VASP calculations at the PBEsol level gave the formation energy and volume per atom of the 10 crystals that contain zinc listed here. Mean atomic mass comes from the formula, not from the calculations.

| crystal | structure | formation energy (eV/atom) | mean atomic mass (u) | volume per atom (Å³) |
|---|---|---|---|---|
| Mg2ZnCuO4 | P-6m2 | −1.86 | 30.19 | 11.0 |
| ZnCuSn4O10 | Amm2 | −1.49 | 47.73 | 13.2 |
| Ba2ZnAs2 | Ibam | −0.97 | 97.98 | 29.6 |
| LaZn3Pt2 | P6/mmm | −0.70 | 120.87 | 17.7 |
| Mg2Zn2Te3S | Cm | −0.69 | 74.28 | 27.8 |
| YZnSn | Ima2 | −0.53 | 91.00 | 22.2 |
| Zn3Hg5Se4S4 | Cm | −0.35 | 102.70 | 24.7 |
| Zn3PbSe4 | Pm-3m | −0.32 | 89.90 | 21.0 |
| Nb4Zn3Ga6Si3 | Pmm2 | −0.32 | 66.90 | 14.9 |
| Ti6ZnNi | Pm-3 | −0.17 | 51.41 | 14.9 |

Crystals with a larger volume per atom mostly have a higher mean atomic mass. Compare Mg2Zn2Te3S and LaZn3Pt2: the volume per atom is 27.8 Å³ against 17.7 Å³, the mean atomic mass 74.28 u against 120.87 u, so Mg2Zn2Te3S combines a larger volume per atom with a mean atomic mass that is lower. The largest volume per atom belongs to Ba2ZnAs2, the smallest to Mg2ZnCuO4.